Mean nearest-neighbour distance and density for a set of crystals of space group P-4m2 that contain oxygen

The table lists the mean nearest-neighbour distance and density of 12 crystals of space group P-4m2 that contain oxygen. All values were calculated with PET-OMat-S in UPET 0.3.1.

| crystal | mean nearest-neighbour distance (Å) | density (g/cm³) |
|---|---|---|
| Sc2O3 | 2.126 | 3.51 |
| Hf4Ti2SiGeO16 | 1.816 | 6.80 |
| CdCuO2 | 2.043 | 6.96 |
| Zr2TaNbO8 | 2.080 | 7.23 |
| Hf4TiWSi2O16 | 1.822 | 7.29 |
| HfTiO4 | 1.983 | 7.50 |
| ZrHf2TiO8 | 2.026 | 7.80 |
| ZrTa2SiO8 | 2.001 | 7.81 |
| TaVO4 | 2.012 | 7.93 |
| Hf2TiMoO8 | 2.040 | 8.12 |
| Ta2GeSnO8 | 2.054 | 8.24 |
| HfSnO4 | 2.049 | 8.58 |

The mean nearest-neighbour distance is largest for Sc2O3, with 2.126 Å. It is smallest for Hf4Ti2SiGeO16, with 1.816 Å. Knowing the mean nearest-neighbour distance of a crystal here says little about its density.